Let's look at 6 crystals of space group C2/m that contain sulfur. We use VASP with rSCAN to calculate their band gaps, and the table sums them up. The structures we start from come out of an earlier relaxation with PBE, not with the method used here. Unlike the other columns, the mean atomic mass follows from the formula rather than from the calculations.

| crystal | band gap (eV) | mean atomic mass (u) |
|---|---|---|
| Pb5SeS4 | 0.720 | 124.32 |
| Ge3Sn2S5 | 0.000 | 61.56 |
| TiNb3S8 | 0.000 | 48.59 |
| CdPb5Se2S4 | 1.097 | 119.55 |
| ZnPb5Se2S4 | 1.297 | 115.63 |
| Pb2AsPS6 | 0.000 | 71.27 |

Among these crystals, 3 contain selenium. Their band gap averages 1.038 eV, compared with 0.000 eV for the others. Band gap and mean atomic mass tend to move together here: a larger band gap usually comes with a higher mean atomic mass. Compare ZnPb5Se2S4 with Pb5SeS4. With 1.297 eV against 0.720 eV, ZnPb5Se2S4 has the larger band gap, yet its mean atomic mass of 115.63 u comes out lower than the 124.32 u we find for Pb5SeS4.